This table holds calculated ionisation energy, band gap and electron affinity for 14 films with (010) faces. The method is WC, and the program is GPAW 26.7.0. The structures used here were relaxed with PBEsol in advance.

```
crystal	crystal structure	film	ionisation energy (eV)	band gap (eV)	electron affinity (eV)
HfO2(010)	P2_1/c	10.3 Å	3.6	1.92	1.698
Si5Sn(010)	Imm2	17.8 Å, H-capped	4.2	0.50	3.678
Mg2ZnHg2Te5(010)	Cm	6.8 Å	5.2	1.49	3.750
SnS(010)	Pnma	4.0 Å	5.1	1.20	3.855
AlGaPN(010)	Cm	5.2 Å	5.2	1.27	3.955
Ga3SbAsP(010)	Imm2	8.1 Å	4.6	0.64	3.960
Ta2O5(010)	Cmmm	6.5 Å	5.7	1.68	3.991
Si7C(010)	Cm	3.6 Å	5.1	0.70	4.407
Ga2InP3(010)	Imm2	17.7 Å	5.3	0.79	4.474
GaIn2P3(010)	Imm2	6.1 Å	5.0	0.52	4.529
Al2GaP3(010)	Imm2	5.8 Å	5.5	0.48	5.061
Si2GeN4(010)	P2_1/m	4.4 Å	5.8	0.68	5.150
HfTiSe4(010)	Pc	19.4 Å	5.7	0.25	5.445
GeSnO4(010)	Cmmm	9.8 Å	7.1	0.85	6.253
```

- The highest ionisation energy belongs to GeSnO4(010) (7.1 eV), the lowest to HfO2(010) (3.6 eV).
- As electron affinity rises, ionisation energy mostly rises too.
- Against this tendency, the electron affinity of GaIn2P3(010) exceeds that of Mg2ZnHg2Te5(010) (4.529 eV against 3.750 eV), while its ionisation energy is lower: 5.0 eV against 5.2 eV.
- Another exception: Ga3SbAsP(010) has a larger electron affinity than SnS(010) (3.960 eV against 3.855 eV) and still a lower ionisation energy (4.6 eV against 5.1 eV).